# Electron affinity, minimum direct gap and ionisation energy across films that contain barium

I calculated the electron affinity, minimum direct gap and ionisation energy for 8 films that contain barium with PBEsol, using Quantum ESPRESSO, and put the results in the table below.

```
crystal	crystal structure	film	electron affinity (eV)	minimum direct gap (eV)	ionisation energy (eV)
BaCa2F6(10-10)	P-3m1	3.5 Å	2.0	5.96	7.90
Ba2Ca3Cl10(001)	–	10 Å, Ba at the surface	1.2	4.21	5.38
BaIF(100)	P4/nmm	9.2 Å	1.5	3.74	5.23
BaSrTiSnO6(100)	I-4	11.3 Å	3.6	2.61	6.11
BaTaSbO6(11-20)	P312	10.7 Å	4.7	2.56	7.23
BaLiTeF(100)	P4/nmm	6.7 Å	2.2	1.65	3.89
BaSn2PbS4(010)	C2/m	6.3 Å	3.3	0.65	3.91
BaNaP(10-10)	P-62m	6.8 Å	2.1	0.57	2.63
```

Crystals with a larger minimum direct gap mostly have a higher ionisation energy as well, though not in every case. Ba2Ca3Cl10(001) doesn't fit that tendency. Its minimum direct gap is larger than that of BaTaSbO6(11-20) (4.21 eV against 2.56 eV), yet its ionisation energy is lower (5.38 eV against 7.23 eV).

At the top end for minimum direct gap is BaCa2F6(10-10) with 5.96 eV. At the bottom is BaNaP(10-10) with 0.57 eV. Averaged over the 3 crystals that contain fluorine, the minimum direct gap is 3.78 eV, compared with 2.12 eV for the others.